## Calculation of density of states near the Fermi level and work function for films with (110) faces

The density of states near the Fermi level and work function of 10 films with (110) faces were obtained from LDA calculations performed with VASP and are collected in the table. Prior to these calculations, the structures were relaxed with PBE.

| crystal | crystal structure | film | DOS within 0.2 eV of the Fermi level (states/eV per atom) | work function (eV) |
|---|---|---|---|---|
| LaC2(110) | I4/mmm | 14.0 Å | 0.3 | 2.8 |
| Lu3AuHg2Sn3(110) | – | 7 Å, Hg at the surface | 0.6 | 4.5 |
| Al2NiCu(110) | P4/mmm | 4.1 Å | 0.4 | 4.8 |
| HfTi2CN2(110) | I4/mmm | 8.9 Å | 0.3 | 3.4 |
| TiC(110) | rock salt | 4.6 Å | 0.5 | 4.4 |
| LiAg2Ge(110) | Heusler | 11.4 Å | 0.2 | 4.5 |
| TiCo2Hg(110) | Heusler | 8.6 Å | 1.0 | 4.8 |
| ZrTaC2(110) | P4/mmm | 9.2 Å | 0.2 | 3.8 |
| PdSe2(110) | Pa-3 | 8.8 Å | 0.6 | 5.2 |
| FeCo(110) | CsCl type | 12.1 Å | 0.8 | 5.1 |

The work function and the density of states near the Fermi level are found to rise together in most cases. Not every pair fits. For PdSe2(110) the work function is 5.2 eV and the density of states near the Fermi level is 0.6 states/eV per atom. For TiCo2Hg(110) they are 4.8 eV and 1.0 states/eV per atom. The density of states near the Fermi level of PdSe2(110) is lower, although its work function is larger. For the 4 entries that contain carbon, the density of states near the Fermi level averages 0.3 states/eV per atom. The remaining entries average 0.6 states/eV per atom.